Here are 13 films with (10-10) faces that contain molybdenum with their surface energy and mean nearest-neighbour distance, calculated with PET-OMat-S using UPET.

```
crystal	crystal structure	film	surface energy (J/m²)	mean nearest-neighbour distance (Å)
TiMoC2(10-10)	R-3m	3.5 Å	2.48	2.0375
TaMoN2(10-10)	P-3m1	7.5 Å	1.94	2.1281
NiMoP2(10-10)	P6_3/mmc	14.5 Å	1.45	2.3200
VMoN2(10-10)	P-3m1	9.7 Å	1.86	2.0455
CrMoN2(10-10)	P6_3/mmc	12.0 Å	1.78	2.0343
KAlMo2O8(10-10)	P-3m1	9.7 Å	1.80	1.8156
VMoAs2(10-10)	P-3m1	11.4 Å	1.09	2.4759
MoC(10-10)	NiAs type	5.0 Å	2.14	2.1158
MoN(10-10)	P6_3/mmc	7.4 Å	1.72	2.1219
Co3Mo(10-10)	P6_3/mmc	13.3 Å	2.83	2.4620
Ni3Mo2P(10-10)	P6_3/mmc	12.2 Å	2.34	2.3978
ReMo(10-10)	R-3m	5.6 Å	2.76	2.6562
WMoC2(10-10)	P-3m1	10.1 Å	2.20	2.1475
```

For these crystals, the surface energy does not follow the mean nearest-neighbour distance in any obvious way. For TiMoC2(10-10) and CrMoN2(10-10), a similar mean nearest-neighbour distance (2.0375 Å, 2.0343 Å) goes with a clearly different surface energy (2.48 J/m², 1.78 J/m²).